The following 10 crystals that contain gallium are shown with bulk modulus and density. The calculations used MACE-MPA-0 and were run in MACE.

| crystal | structure | bulk modulus (GPa) | density (g/cm³) |
|---|---|---|---|
| RbGaTe2 | P6_3/mmc | 27 | 5.2 |
| Sc2GaInN4 | I4/mmm | 184 | 6.0 |
| Al3Ga2InSb6 | Pm | 49 | 4.8 |
| Al2GaBN4 | Pmm2 | 213 | 4.1 |
| Ga6Sb3As2P | P31m | 56 | 5.1 |
| Ga7InAs8 | Pm | 60 | 5.1 |
| AlGa3Ag4O8 | P-3m1 | 143 | 6.7 |
| MnGa2O4 | spinel | 161 | 5.4 |
| GaIn4Sb4As | Cm | 43 | 5.4 |
| Zn2Al3GaO8 | Cm | 181 | 4.7 |

Sorting these crystals by bulk modulus gives no clear order in density. AlGa3Ag4O8 has the highest density in the table, 6.7 g/cm³. Al2GaBN4 has the lowest density, 4.1 g/cm³. Sc2GaInN4 and Zn2Al3GaO8 have nearly the same bulk modulus, 184 GPa and 181 GPa. Their density differs clearly, 6.0 g/cm³ against 4.7 g/cm³.